The table collects calculated distance to the site's neighbours and substitution energy for 9 point defects in crystals that contain oxygen. The method was PET-MAD-S 1.6+D3(BJ), and the program UPET 0.3.1.

```
crystal    crystal structure                                                              defect  mean distance to neighbours (Å)  substitution energy (eV)
MgH2SeO5                C2/c                                          Te-doped, cell of 36 atoms                             1.82                       0.2
GaInO3              P6_3/mmc                                          Sn-doped, cell of 30 atoms                             2.00                       1.4
MgTa2O6             P4_2/mnm                                          Hf-doped, cell of 36 atoms                             2.06                       0.3
LiNbO2              P6_3/mmc                                           W-doped, cell of 32 atoms                             2.10                       2.4
Sr2HfSnO6               I4/m                                          Pb-doped, cell of 40 atoms                             2.13                       3.2
Ba2TiSnO6              Fm-3m                                          Pb-doped, cell of 40 atoms                             2.15                       2.9
Mg2SO                 P4/mmm  N-doped, +0.5% biaxial strain in the (001) plane, cell of 32 atoms                             2.15                       1.9
SnO2                P4_2/mnm                                          Te-doped, cell of 24 atoms                             2.15                       3.8
YNbO4                   P2/c                                          Ca-doped, cell of 24 atoms                             2.42                       4.2
```

Crystals with a larger distance to the site's neighbours mostly have a higher substitution energy as well. An exception is N-doped Mg2SO: its distance to the site's neighbours is larger than that of Pb-doped Sr2HfSnO6 (2.15 Å against 2.13 Å), yet its substitution energy is lower (1.9 eV against 3.2 eV). Dividing the table into the 3 crystals that contain magnesium and those that do not gives mean distance to the site's neighbours values of 2.01 Å and 2.16 Å respectively.

All defects considered here are neutral. Their energies are given for atoms exchanged with the pure elements.